# The ionisation energy and band gap of films with (110) faces from calculation

The following table gives 16 films with (110) faces together with their ionisation energy and band gap, as obtained from HSE06 calculations run in VASP 6.6.1. Before these calculations, the structures had been relaxed with another method, PBEsol.

<table>
<tr><th>crystal</th><th>crystal structure</th><th>film</th><th>ionisation energy (eV)</th><th>band gap (eV)</th></tr>
<tr><td>NaLiCl2(110)</td><td>P4/mmm</td><td>5.4 Å</td><td>7.911</td><td>6.63</td></tr>
<tr><td>CsI(110)</td><td>CsCl type</td><td>15.9 Å</td><td>5.617</td><td>4.43</td></tr>
<tr><td>SnSiO4(110)</td><td>C222_1</td><td>15.3 Å</td><td>9.563</td><td>4.27</td></tr>
<tr><td>SiC(110)</td><td>zinc blende</td><td>6.2 Å, H-capped</td><td>5.819</td><td>3.44</td></tr>
<tr><td>NaBS2(110)</td><td>P2_1/c</td><td>8.5 Å</td><td>5.793</td><td>3.13</td></tr>
<tr><td>BeSe(110)</td><td>zinc blende</td><td>5.4 Å</td><td>6.696</td><td>2.65</td></tr>
<tr><td>CaTe(110)</td><td>–</td><td>9 Å, Ca at the surface</td><td>4.874</td><td>2.45</td></tr>
<tr><td>BaTe(110)</td><td>rock salt</td><td>19.7 Å</td><td>4.414</td><td>1.94</td></tr>
<tr><td>CaH2(110)</td><td>fluorite</td><td>11.4 Å</td><td>3.443</td><td>1.75</td></tr>
<tr><td>AlAs(110)</td><td>zinc blende</td><td>16.1 Å</td><td>5.815</td><td>1.68</td></tr>
<tr><td>AlP(110)</td><td>–</td><td>10 Å, P at the surface</td><td>6.204</td><td>1.66</td></tr>
<tr><td>CdS(110)</td><td>rock salt</td><td>17.2 Å</td><td>5.549</td><td>0.84</td></tr>
<tr><td>PbTe(110)</td><td>rock salt</td><td>11.5 Å</td><td>4.701</td><td>0.52</td></tr>
<tr><td>NbBiTe4(110)</td><td>Imma</td><td>5.7 Å</td><td>4.873</td><td>0.41</td></tr>
<tr><td>ScPdSb(110)</td><td>–</td><td>9 Å, Sb at the surface</td><td>3.891</td><td>0.38</td></tr>
<tr><td>Na3Bi(110)</td><td>Fm-3m</td><td>5.4 Å</td><td>3.132</td><td>0.37</td></tr>
</table>

The band gap ranges from 0.37 eV for Na3Bi(110) up to 6.63 eV for NaLiCl2(110). The band gap follows the ionisation energy fairly well here. In most pairs of crystals, the one with the higher ionisation energy also has the larger band gap.

One exception is worth pointing out: BeSe(110) has a higher ionisation energy than CsI(110) (6.696 eV against 5.617 eV), but its band gap is smaller, 2.65 eV compared with 4.43 eV. We see a further exception when AlP(110) is compared with CaTe(110). Here AlP(110) has the higher ionisation energy, 6.204 eV against 4.874 eV for CaTe(110). Its band gap, however, is smaller: 1.66 eV for AlP(110) and 2.45 eV for CaTe(110). A similar ionisation energy does not guarantee a similar band gap. CsI(110) has 5.617 eV and CdS(110) has 5.549 eV, yet their band gap values are 4.43 eV and 0.84 eV.